This page collects calculated effective electron mass and minimum direct gap for 12 crystals that contain selenium. The calculations were carried out in VASP at the revTPSS level. The mean atomic mass is derived from the formula of each crystal rather than calculated.

| crystal | structure | electron mass (mₑ) | mean atomic mass (u) | minimum direct gap (eV) |
|---|---|---|---|---|
| Cd3TeSeS | Imm2 | 0.1 | 95.98 | 0.7 |
| Cd4Te3Se | P-43m | 0.1 | 113.93 | 0.8 |
| Cd2SeS | P-4m2 | 0.1 | 83.96 | 0.9 |
| CdPbSeS | R3m | 0.2 | 107.66 | 1.0 |
| Zn4Te3Se | P-43m | 0.1 | 90.41 | 1.3 |
| MgPbTeSe | P3m1 | 0.4 | 109.52 | 1.5 |
| NbTl3Se4 | I-43m | 1.3 | 127.74 | 2.0 |
| TaTl3Se4 | I-43m | 0.6 | 138.75 | 2.2 |
| Mg4Te3Se | P-43m | 0.2 | 69.87 | 2.4 |
| Rb2Se | antifluorite | 0.3 | 83.30 | 2.4 |
| Cs2CdSe2O6 | R-3m | 0.6 | 57.47 | 4.1 |
| K2CdSe2O6 | R-3m | 0.7 | 40.41 | 4.2 |

Crystals with a larger minimum direct gap tend to have a larger effective electron mass as well. This does not hold for every pair. Mg4Te3Se has a larger minimum direct gap than MgPbTeSe (2.4 eV against 1.5 eV), but a smaller effective electron mass (0.2 mₑ against 0.4 mₑ). Another exception is given by Rb2Se and NbTl3Se4. The larger minimum direct gap is found for Rb2Se (2.4 eV against 2.0 eV), but its effective electron mass of 0.3 mₑ is smaller than the 1.3 mₑ of NbTl3Se4.